# Band gap and ionisation energy of films that contain niobium

In this experiment 12 films that contain niobium were calculated with HSE06@PBE in GPAW, and their band gap and ionisation energy are set out below. Before these calculations, all structures were relaxed with PBE.

| crystal | crystal structure | film | band gap (eV) | ionisation energy (eV) |
|---|---|---|---|---|
| LiNbO2(11-20) | P6_3/mmc | 7.3 Å | 0.89 | 3.176 |
| NbGaC2(10-10) | P6_3mc | 5.9 Å | 0.58 | 3.602 |
| LiNbS2(11-20) | P6_3/mmc | 6.7 Å | 0.60 | 4.080 |
| NaNbS2(10-10) | P6_3/mmc | 5.9 Å | 0.59 | 4.321 |
| LiNbS3(11-20) | R3c | 12.6 Å | 1.89 | 6.630 |
| Nb2O5(100) | C2/m | 6.5 Å | 3.98 | 7.073 |
| Na2Nb2SO5(10-11) | – | 9 Å, S at the surface | 4.27 | 7.129 |
| Na2TaNbO6(11-20) | R-3 | 11.1 Å | 4.63 | 7.608 |
| Li2TaNbO6(11-20) | R-3 | 10.4 Å | 5.14 | 8.019 |
| NbGaO4(100) | Cmmm | 9.8 Å | 2.05 | 8.076 |
| NbBiO4(010) | P2/c | 5.7 Å | 4.26 | 8.115 |
| NbBO4(110) | I4_1/amd | 6.7 Å | 4.72 | 9.091 |

The band gap and the ionisation energy broadly go together: crystals whose band gap is larger mostly have a higher ionisation energy. A departure from this is found for Na2Nb2SO5(10-11) and NbGaO4(100). Although the band gap of Na2Nb2SO5(10-11) is larger (4.27 eV versus 2.05 eV), its ionisation energy is lower (7.129 eV versus 8.076 eV).